The mean nearest-neighbour distance, band gap, net spin moment per atom and work function of 7 films with (100) faces that contain oxygen follow. They were calculated with the unnamed plane-wave code, using PBEsol.

| crystal | crystal structure | film | mean nearest-neighbour distance (Å) | band gap (eV) | net moment per atom (μB) | work function (eV) |
|---|---|---|---|---|---|---|
| Sr2FeClO3(100) | P4/nmm | 5.8 Å | 2.2106 | 0.000 | 0.62 | 3.166 |
| Nd2CuO4(100) | I4/mmm | 5.8 Å | 2.1008 | 0.000 | 0.79 | 3.327 |
| Sr2Fe2Se2OF2(100) | I4/mmm | 8.0 Å | 2.2856 | 0.000 | 0.77 | 3.463 |
| Sr2NbRuO6(100) | I4/m | 8.4 Å | 2.0419 | 0.000 | 0.10 | 4.015 |
| NbVO4(100) | Imm2 | 7.9 Å | 1.8335 | 0.000 | 0.33 | 4.099 |
| Ca3V3Se2O7(100) | – | 8 Å, Se at the surface | 1.9949 | 0.000 | 0.07 | 4.771 |
| VO2(100) | P4_2/mnm | 9.1 Å | 1.8255 | 0.000 | 0.33 | 5.694 |

The mean nearest-neighbour distance ranges from 1.8255 Å for VO2(100) to 2.2856 Å for Sr2Fe2Se2OF2(100). As a rule, the work function is smaller where the mean nearest-neighbour distance is larger. The rule is not strict. Compare Sr2Fe2Se2OF2(100) and Sr2FeClO3(100). The mean nearest-neighbour distance of Sr2Fe2Se2OF2(100) is larger: 2.2856 Å against 2.2106 Å. But its work function is larger: 3.463 eV against 3.166 eV. Compare NbVO4(100) and VO2(100). Mean nearest-neighbour distance: 1.8335 Å and 1.8255 Å. Work function: 4.099 eV and 5.694 eV. Similar mean nearest-neighbour distance, different work function.